# Results for crystals of space group P2_1/c: shear modulus, minimum optical phonon frequency and transverse speed of sound

The table lists the shear modulus, minimum optical phonon frequency and transverse speed of sound of 7 crystals of space group P2_1/c, as calculated with MACE-MPA-0 in MACE 0.3.16.

| crystal | shear modulus (GPa) | min. optical phonon at Γ (cm⁻¹) | transverse speed of sound (km/s) |
|---|---|---|---|
| BaLa2ZrO6 | 39.12 | -53 | 2.613 |
| Ni2SiGe | 63.47 | 96 | 3.006 |
| IrWO4 | 70.67 | 96 | 2.598 |
| TiWO4 | 71.68 | -108 | 3.180 |
| NbGaO4 | 83.61 | -179 | 3.709 |
| TaVO4 | 92.86 | 73 | 3.617 |
| HfGeO4 | 98.10 | 70 | 3.538 |

The table shows a tendency for the shear modulus to be higher in crystals whose transverse speed of sound is higher. The tendency does not hold for every pair. For NbGaO4, the transverse speed of sound is higher than for HfGeO4 (3.709 km/s and 3.538 km/s), but the shear modulus is lower (83.61 GPa and 98.10 GPa). Although the transverse speed of sound of BaLa2ZrO6 (2.613 km/s) is close to that of IrWO4 (2.598 km/s), their shear modulus differs clearly: 39.12 GPa against 70.67 GPa. The shear modulus ranges from 39.12 GPa for BaLa2ZrO6 to 98.10 GPa for HfGeO4. In the table of phonon frequencies, a negative entry denotes an imaginary frequency. Such a frequency indicates that the structure is not stable in the form considered.